### Crystals of the Cu3Au type, calculated Fermi velocity and elastic constant C11

For 6 crystals of the Cu3Au type, the Fermi velocity and elastic constant C11 were calculated with PW91. The calculations were run in SIESTA 5.4.2, and the results are collected in the table.

| crystal | mean Fermi velocity (×10⁵ m/s) | C11 (GPa) |
|---|---|---|
| Ni3Si | 1.62 | 340.0 |
| Mn3Si | 1.89 | 189.2 |
| TaAg3 | 2.13 | 134.0 |
| TaCo3 | 2.49 | 374.3 |
| TaRu3 | 4.72 | 399.3 |
| TaIr3 | 6.04 | 517.7 |

- When the crystals are compared by elastic constant C11, those with the higher values are mostly found to have a higher Fermi velocity too.
- Ni3Si and TaAg3 go against this. Although the elastic constant C11 of Ni3Si (340.0 GPa) is higher than that of TaAg3 (134.0 GPa), a lower Fermi velocity is obtained for Ni3Si: 1.62 ×10⁵ m/s against 2.13 ×10⁵ m/s.
- Of all crystals in the table, Ni3Si has the lowest Fermi velocity (1.62 ×10⁵ m/s) and TaIr3 the highest (6.04 ×10⁵ m/s).